Elastic constant C44, volume per atom and transverse speed of sound for a set of crystals of space group R-3m that contain arsenic

This entry covers 11 crystals of space group R-3m that contain arsenic. Their elastic constant C44, volume per atom and transverse speed of sound were calculated with MACE-MPA-0, using MACE 0.3.16. The mean atomic mass is not a calculated result. It follows from the formula.

| crystal | C44 (GPa) | volume per atom (Å³) | transverse speed of sound (km/s) | mean atomic mass (u) |
|---|---|---|---|---|
| Cd6Sb3As | 7 | 30.74 | 0.9 | 111.5 |
| Ge3Sn3As8 | 10 | 25.38 | 1.4 | 83.8 |
| AuAsO2 | 23 | 15.12 | 1.8 | 76.0 |
| Zr5As3C2 | 115 | 17.16 | 3.5 | 70.5 |
| AgAsS2 | 15 | 19.34 | 2.0 | 61.7 |
| Ga2AsP | 52 | 17.81 | 2.7 | 61.3 |
| Sc2AsSe | 64 | 20.65 | 3.2 | 61.0 |
| MgSiAs2 | 43 | 18.78 | 3.0 | 50.6 |
| Sc2AsS | 77 | 19.18 | 3.8 | 49.2 |
| Al2AsP | 49 | 17.21 | 3.3 | 40.0 |
| KAsO2 | 37 | 14.70 | 3.3 | 36.5 |

In this table, the transverse speed of sound tends to be higher where the elastic constant C44 is higher. Compare Ga2AsP with KAsO2. The elastic constant C44 of Ga2AsP is higher, at 52 GPa versus 37 GPa. Its transverse speed of sound, at 2.7 km/s versus 3.3 km/s, is lower all the same.